### Computed density, formation energy and volume per atom of crystals that contain gallium

The data cover 13 crystals that contain gallium. Their density, formation energy and volume per atom were computed in VASP 6.6.1 at the r2SCAN level. Unlike the other columns, the mean atomic mass is fixed by the formula.

```
crystal              mean atomic mass (u)  density (g/cm³)  formation energy (eV/atom)  volume per atom (Å³)
Al2GaB3N6 (P31m)                     20.0             3.98                     −0.9573                   8.3
Sc6GaInN8 (C2)                       35.4             5.16                     −1.6375                  11.4
Al2Ga4PN5 (P3m1)                     36.2             4.83                     −0.7251                  12.4
GaIn5N6 (P-4m2)                      60.7             6.77                     −0.1797                  14.9
Ga5InAs2N4 (P3m1)                    55.8             5.96                     −0.2614                  15.6
AlGaInAs3 (I4mm)                     72.7             5.59                     −0.1695                  21.6
Sr4AlGa3Ge4 (P-6m2)                  73.1             4.85                     −0.6048                  25.0
Mn2GaAgSe4 (I-42m)                   75.4             4.97                     −0.7307                  25.2
Ga4Sb3As (Cm)                        89.9             5.47                     −0.2659                  27.3
Al2Ga3Sb5 (Imm2)                     87.2             4.96                     −0.2396                  29.2
AlGa4InSb6 (P3m1)                    95.9             5.31                     −0.2089                  30.0
AlGaBi2 (Pmc2_1)                    128.7             6.65                      0.0046                  32.1
AlGaInBiSb4 (I-4)                   113.4             5.52                     −0.0446                  34.2
```

The density ranges from 3.98 g/cm³ for Al2GaB3N6 to 6.77 g/cm³ for GaIn5N6. The formation energy and the density tend to rise together. Where the formation energy is higher, the density is mostly higher too. Al2Ga4PN5 and Sc6GaInN8 form an exception. The formation energy of Al2Ga4PN5 is −0.7251 eV/atom, against −1.6375 eV/atom for Sc6GaInN8. The density of Al2Ga4PN5 is 4.83 g/cm³, which is lower than the 5.16 g/cm³ of Sc6GaInN8. The comparison of Sr4AlGa3Ge4 with Mn2GaAgSe4 gives another counterexample. For formation energy, the values are −0.6048 eV/atom for Sr4AlGa3Ge4 and −0.7307 eV/atom for Mn2GaAgSe4, so the formation energy of Sr4AlGa3Ge4 is higher. For density, the values are 4.85 g/cm³ for Sr4AlGa3Ge4 and 4.97 g/cm³ for Mn2GaAgSe4, so the density of Sr4AlGa3Ge4 is lower.